Table 1 lists the density of states near the Fermi level and maximum atomic spin moment of 12 films with (110) faces, calculated at the PW91 level with SIESTA. Structural relaxation had been carried out beforehand with PBEsol.

```json
[
  {"crystal": "CoNiPt2(110)", "crystal structure": "Pmmm", "film": "6.4 Å", "DOS within 0.2 eV of the Fermi level (states/eV per atom)": 1.3, "max. spin moment of an atom (μB)": 2.031},
  {"crystal": "InFeCo2(110)", "crystal structure": "Heusler", "film": "4.2 Å", "DOS within 0.2 eV of the Fermi level (states/eV per atom)": 1.2, "max. spin moment of an atom (μB)": 2.736},
  {"crystal": "Mn2CoNi(110)", "crystal structure": "P4/mmm", "film": "6.1 Å", "DOS within 0.2 eV of the Fermi level (states/eV per atom)": 1.1, "max. spin moment of an atom (μB)": 3.595},
  {"crystal": "FeCoNi2(110)", "crystal structure": "Pmmm", "film": "4.0 Å", "DOS within 0.2 eV of the Fermi level (states/eV per atom)": 1.0, "max. spin moment of an atom (μB)": 2.905},
  {"crystal": "MnRh(110)", "crystal structure": "CsCl type", "film": "12.7 Å", "DOS within 0.2 eV of the Fermi level (states/eV per atom)": 0.9, "max. spin moment of an atom (μB)": 3.956},
  {"crystal": "Fe3Co(110)", "crystal structure": "P4/mmm", "film": "5.9 Å", "DOS within 0.2 eV of the Fermi level (states/eV per atom)": 0.9, "max. spin moment of an atom (μB)": 2.781},
  {"crystal": "FeNi(110)", "crystal structure": "P4/mmm", "film": "10.5 Å", "DOS within 0.2 eV of the Fermi level (states/eV per atom)": 0.8, "max. spin moment of an atom (μB)": 2.982},
  {"crystal": "TiGaCo2(110)", "crystal structure": "–", "film": "8 Å, Ga at the surface", "DOS within 0.2 eV of the Fermi level (states/eV per atom)": 0.8, "max. spin moment of an atom (μB)": 0.473},
  {"crystal": "TiMnCo2(110)", "crystal structure": "–", "film": "8 Å, Mn at the surface", "DOS within 0.2 eV of the Fermi level (states/eV per atom)": 0.8, "max. spin moment of an atom (μB)": 3.576},
  {"crystal": "MnFeNiPd(110)", "crystal structure": "P4mm", "film": "5.7 Å", "DOS within 0.2 eV of the Fermi level (states/eV per atom)": 0.7, "max. spin moment of an atom (μB)": 4.225},
  {"crystal": "MnRh2Ge(110)", "crystal structure": "Heusler", "film": "4.3 Å", "DOS within 0.2 eV of the Fermi level (states/eV per atom)": 0.6, "max. spin moment of an atom (μB)": 4.129},
  {"crystal": "TiTaO4(110)", "crystal structure": "I4_1md", "film": "4.7 Å", "DOS within 0.2 eV of the Fermi level (states/eV per atom)": 0.4, "max. spin moment of an atom (μB)": 0.663}
]
```

In the present data, maximum atomic spin moment and density of states near the Fermi level vary largely independently of each other. Averaged over the 5 crystals that contain manganese, the maximum atomic spin moment is 3.896 μB. The remaining ones average 2.082 μB. Among the crystals listed, the largest maximum atomic spin moment is found for MnFeNiPd(110), at 4.225 μB, while TiGaCo2(110) has the smallest, at 0.473 μB.